Using the unnamed code with PBEsol, I calculated the c-axis phonon-limited resistivity at 300 K and transverse speed of sound of 8 crystals that contain silicon, and these are the values.

| crystal | c-axis phonon-limited resistivity at 300 K (μΩ cm) | transverse speed of sound (km/s) |
|---|---|---|
| Ru2SiGe (P4/mmm) | 6 | 3.253 |
| ZrHfSiB (P4/mmm) | 11 | 3.053 |
| Ti2TaSi2 (P4/mbm) | 12 | 4.046 |
| WSiGe (P4/nmm) | 12 | 3.909 |
| MoSiGe (I4mm) | 14 | 4.658 |
| TaSi2 (P6_422) | 23 | 4.072 |
| HfMoSi4 (P4/mmm) | 34 | 4.256 |
| Ti4AlSiN2 (P-6m2) | 47 | 5.147 |

The transverse speed of sound and the c-axis phonon-limited resistivity at 300 K tend to go together: a higher transverse speed of sound mostly comes with a higher c-axis phonon-limited resistivity at 300 K. An exception to this tendency: Ru2SiGe has a transverse speed of sound of 3.253 km/s, above the 3.053 km/s of ZrHfSiB, but its c-axis phonon-limited resistivity at 300 K (6 μΩ cm) is lower than that of ZrHfSiB (11 μΩ cm).